Crystals that contain strontium compared by shear modulus, elastic constant C12, Debye temperature and elastic constant C11

Calculations with MACE-MPA-0, run in MACE, supplied the shear modulus, elastic constant C12, Debye temperature and elastic constant C11 of the 12 crystals that contain strontium collected in the table below.

\begin{tabular}{lrrrr}
\hline
crystal & shear modulus (GPa) & C12 (GPa) & elastic Debye temperature (K) & C11 (GPa) \\
\hline
BaSr2Hf3O9 (P4/mmm) & 98.0 & 84 & 486.9 & 321.64 \\
SrHfO3 (P4/mbm) & 97.6 & 88 & 495.4 & 250.90 \\
Ba2SrHf3O9 (P4/mmm) & 97.2 & 87 & 474.6 & 311.42 \\
Sr3HfSn2O9 (P4/mmm) & 89.4 & 72 & 508.0 & 291.60 \\
SrCaZr2O6 (Fm-3m) & 84.5 & 78 & 580.0 & 322.20 \\
Sr2MgNb2PbO9 (P-3m1) & 69.1 & 87 & 470.7 & 229.43 \\
SrHfS3 (cubic perovskite) & 37.5 & 38 & 315.9 & 146.41 \\
Sr2TiMoS6 (I4/m) & 27.1 & 58 & 314.8 & 108.29 \\
SrEuTeSe (R3m) & 25.4 & 20 & 218.9 & 69.90 \\
BaSr3Sb2O (I4mm) & 24.9 & 22 & 234.5 & 75.06 \\
SrLiSn (P6\_3/mmc) & 18.9 & 16 & 229.8 & 59.70 \\
SrLi4Se2I2 (P4/mmm) & 10.3 & 18 & 189.7 & 38.94 \\
\hline
\end{tabular}

SrLiSn has the lowest elastic constant C12 in the table (16 GPa), and SrHfO3 the highest (88 GPa). Broadly speaking, a higher elastic constant C12 goes hand in hand with a higher shear modulus in this table. The comparison between Sr2MgNb2PbO9 and Sr3HfSn2O9 breaks the pattern. The elastic constant C12 is 87 GPa for Sr2MgNb2PbO9 and 72 GPa for Sr3HfSn2O9, but the shear modulus of Sr2MgNb2PbO9, 69.1 GPa, is lower than the 89.4 GPa found for Sr3HfSn2O9. Among the 7 entries that contain oxygen, the mean elastic constant C12 is 74 GPa, while for the others it is 30 GPa.